# Calculated Poisson's ratio and density for crystals that contain fluorine

For each of 10 crystals that contain fluorine, the table gives the Poisson's ratio and density as calculated with PBEsol in SIESTA 5.4.2.

```
crystal,structure,Poisson's ratio,density (g/cm³)
YF3,ReO3 type,0.3291,2.97
Ca3PbF8,Pm-3m,0.3207,4.63
TaSF2,P4/mmm,0.3200,5.47
CsKPdF6,F-43m,0.3111,4.10
CsK3F4,Pm-3m,0.2955,3.27
RbKGeF6,P3m1,0.2875,3.93
Rb4I3F,Pm-3m,0.2874,3.47
Li2F,CdI2 type,0.2597,1.52
Cs2MgZnF6,Fm-3m,0.2583,5.27
KMgF3,cubic perovskite,0.2273,3.09
```

The data show no evident relation between the Poisson's ratio and the density. The Poisson's ratio is almost equal for Li2F and Cs2MgZnF6, at 0.2597 and 0.2583, yet their density differs clearly, 1.52 g/cm³ against 5.27 g/cm³.